This entry collects 14 crystals of space group Fmm2. For each one, the Debye temperature, volume per atom, density and shear modulus were calculated with PBEsol, and the runs were done in the unnamed plane-wave code.

| crystal | elastic Debye temperature (K) | volume per atom (Å³) | density (g/cm³) | shear modulus (GPa) |
|---|---|---|---|---|
| CrW3C2N2 | 651.39 | 9.7 | 14.08 | 249 |
| Nb4CN3 | 742.89 | 10.8 | 8.19 | 202 |
| W2MoSi4Ge2 | 593.61 | 13.9 | 9.61 | 182 |
| Nb4C3N | 646.76 | 11.1 | 7.85 | 149 |
| TiTa3Si2 | 445.49 | 15.6 | 11.46 | 130 |
| ZrTa3Si2 | 428.02 | 16.5 | 11.61 | 126 |
| Ta3NbSi2 | 406.81 | 15.9 | 12.07 | 115 |
| Ta3MoSi2 | 402.21 | 15.4 | 12.46 | 113 |
| Zr3MoSi2 | 495.65 | 17.4 | 6.77 | 103 |
| Al3Cu2Sn | 402.01 | 15.8 | 5.72 | 53 |
| BaCuGe3 | 305.19 | 20.5 | 6.79 | 43 |
| Si3Sn | 366.28 | 24.5 | 3.44 | 35 |
| Ge3Sn | 252.41 | 27.1 | 5.15 | 27 |
| In2Ag2Te3Se | 162.23 | 31.5 | 5.98 | 14 |

Crystals with a higher Debye temperature tend to have a higher shear modulus as well, though the trend has exceptions. Compare Zr3MoSi2 with ZrTa3Si2. The Debye temperature is 495.65 K for Zr3MoSi2 and 428.02 K for ZrTa3Si2, so Zr3MoSi2 has the higher Debye temperature. Even so, its shear modulus is lower: 103 GPa against 126 GPa. Of all entries, Nb4CN3 has the highest Debye temperature (742.89 K) and In2Ag2Te3Se has the lowest Debye temperature (162.23 K). If you separate out the 3 crystals that contain carbon, their mean Debye temperature comes to 680.35 K. The remaining crystals have a mean of 387.26 K. With a Debye temperature of 651.39 K, CrW3C2N2 is close to Nb4C3N at 646.76 K. Their shear moduli are not close, though, at 249 GPa and 149 GPa.